Results for crystals of space group R3: longitudinal speed of sound, density and elastic constant C12

This table gives the longitudinal speed of sound, density and elastic constant C12 of 14 crystals of space group R3 as calculated with CHGNet 0.3.0 in the chgnet package.

| crystal | longitudinal speed of sound (km/s) | density (g/cm³) | C12 (GPa) |
|---|---|---|---|
| WSn3Pb3O12 | 4.2 | 8.2 | 59.6 |
| Li2TiMoO6 | 5.1 | 3.8 | 75.0 |
| TiAl2BiO6 | 5.1 | 6.3 | 86.0 |
| FeRuBi2O6 | 3.5 | 8.5 | 89.6 |
| InFe2BiO6 | 4.6 | 7.2 | 90.0 |
| BaZrFe2O6 | 5.3 | 5.6 | 108.2 |
| ZrFe2PbO6 | 4.8 | 6.7 | 111.2 |
| Cr3NiO6 | 6.4 | 5.1 | 118.0 |
| AlFe2BiO6 | 5.5 | 6.4 | 123.0 |
| Ti2FeNiO6 | 6.4 | 4.8 | 129.8 |
| Hf2FeNiO6 | 4.9 | 8.0 | 130.3 |
| TiRu2PbO6 | 4.8 | 7.6 | 156.7 |
| InNi2PO6 | 6.4 | 5.9 | 159.7 |
| VIr3O6 | 4.6 | 11.0 | 224.2 |

Splitting the table into the 4 crystals that contain nickel and the rest gives mean longitudinal speed of sound values of 6.0 km/s and 4.8 km/s. The longitudinal speed of sound and the density move mostly in opposite directions: a higher longitudinal speed of sound usually goes with a lower density. The tendency does not hold for InNi2PO6 compared with Li2TiMoO6. With 6.4 km/s its longitudinal speed of sound is higher than the 5.1 km/s of Li2TiMoO6, while its density of 5.9 g/cm³ is higher than 3.8 g/cm³. The calculations describe each crystal as given, but they do not tell whether all of them can be made. Some of them exist only on paper.